### Formation energy and mean nearest-neighbour distance for a set of crystals of space group R3m that contain tin

The formation energy and mean nearest-neighbour distance shown below were computed for 16 crystals of space group R3m that contain tin using PET-OMat-S in UPET.

```
crystal      formation energy (eV/atom)  mean nearest-neighbour distance (Å)
GeSnC3                            0.973                                1.825
GeSnC2                            0.683                                1.845
Si7SnC8                          -0.058                                1.904
Si4Ge3SnC8                        0.167                                1.925
SiSn2C                            0.546                                2.168
Si6GeSn                           0.078                                2.420
Si3Sn2                            0.162                                2.540
Ge3Sn2Pb2C                        0.501                                2.546
Ni3Cu3Sn2                        -0.052                                2.593
Si3Ge2Sn5                         0.171                                2.594
Li2MgGe2Sn                       -0.240                                2.673
Mn2Pt2SnSb                       -0.377                                2.680
Cu4AgPdSn2                       -0.031                                2.704
AlAgAu5Sn                        -0.100                                2.779
GeSnTeSe                         -0.259                                2.862
Cs3RbAu7Sn2                      -0.395                                3.003
```

The mean nearest-neighbour distance and the formation energy broadly move in opposite directions: where the mean nearest-neighbour distance is larger, the formation energy is usually lower. An example of an exception is provided by Si3Ge2Sn5 and Si7SnC8. The mean nearest-neighbour distance is larger for Si3Ge2Sn5 (2.594 Å) than for Si7SnC8 (1.904 Å), but the formation energy is higher for Si3Ge2Sn5, at 0.171 eV/atom against -0.058 eV/atom. The largest mean nearest-neighbour distance in the table belongs to Cs3RbAu7Sn2 (3.003 Å), and the smallest to GeSnC3 (1.825 Å). Although the mean nearest-neighbour distance of Ge3Sn2Pb2C (2.546 Å) is close to that of Ni3Cu3Sn2 (2.593 Å), the formation energy is quite different: 0.501 eV/atom for Ge3Sn2Pb2C against -0.052 eV/atom for Ni3Cu3Sn2.